Calculated with WC in Quantum ESPRESSO, the minimum direct gaps of 8 crystals of space group C2 are collected in the table below. Relaxation of the crystal structures had been carried out with PBEsol beforehand. Mean atomic masses were derived from the formulas, not obtained from the calculations.

| crystal | mean atomic mass (u) | minimum direct gap (eV) |
|---|---|---|
| B3AsO6 | 20.3 | 5.0 |
| SiGeO4 | 27.5 | 4.4 |
| B3BiO6 | 33.7 | 4.3 |
| B3SbO6 | 25.0 | 4.3 |
| Si2SnO6 | 30.1 | 3.5 |
| SnSiO4 | 35.1 | 3.0 |
| V2AuSbO7 | 48.4 | 1.9 |
| MgZn2O3 | 33.8 | 1.4 |

By and large, minimum direct gap decreases as mean atomic mass increases across these crystals. Against the tendency, SiGeO4 shows a higher mean atomic mass than B3SbO6 (27.5 u vs. 25.0 u), while its minimum direct gap is larger (4.4 eV vs. 4.3 eV). The 3 crystals that contain boron have a mean minimum direct gap of 4.5 eV. The others average 2.8 eV.